# The maximum atomic spin moment and maximum gap near the Fermi level of point defects in crystals that contain oxygen as calculated

This table holds calculated maximum atomic spin moment and maximum gap near the Fermi level for 11 point defects in crystals that contain oxygen. I ran the calculations in VASP at the PBE level.

| crystal | crystal structure | defect | max. spin moment of an atom (μB) | max. gap near the Fermi level (eV) |
|---|---|---|---|---|
| LaCuO2 | R-3m | 12.5% Zn | 0.126 | 2.0 |
| CaWO4 | I4_1/a | Ca vacancy, cell of 23 atoms | 0.157 | 4.1 |
| SnO2 | P3_121 | 11.1% Ga | 0.193 | 1.8 |
| HfTiO4 | Cm | Nb-doped, cell of 48 atoms | 0.199 | 3.0 |
| MgCdC2O6 | R-3 | Al-doped, cell of 40 atoms | 0.203 | 3.1 |
| SiO2 | P1 | Al-doped, cell of 48 atoms | 0.289 | 5.4 |
| Al2Ga2SnO8 | C2/m | 4.17% P | 0.352 | 1.1 |
| HfSn3O8 | C2/m | 6.25% N | 0.587 | 1.0 |
| TaNbV2O10 | Pm | O vacancy (site 8 of 8), cell of 27 atoms | 1.109 | 1.3 |
| CrAuO2 | R-3m | O vacancy, cell of 27 atoms | 2.852 | 0.8 |
| DyBi2ClO4 | P4/mmm | Zn-doped, cell of 32 atoms | 4.946 | 0.2 |

Where the maximum gap near the Fermi level is larger, the maximum atomic spin moment tends to be smaller. One deviation concerns Al-doped SiO2 and LaCuO2 with 12.5% Zn: with 5.4 eV against 2.0 eV, Al-doped SiO2 has the larger maximum gap near the Fermi level, yet its maximum atomic spin moment, 0.289 μB, is larger than the 0.126 μB of LaCuO2 with 12.5% Zn. No crystal here has a maximum atomic spin moment above that of Zn-doped DyBi2ClO4 (4.946 μB) or below that of LaCuO2 with 12.5% Zn (0.126 μB).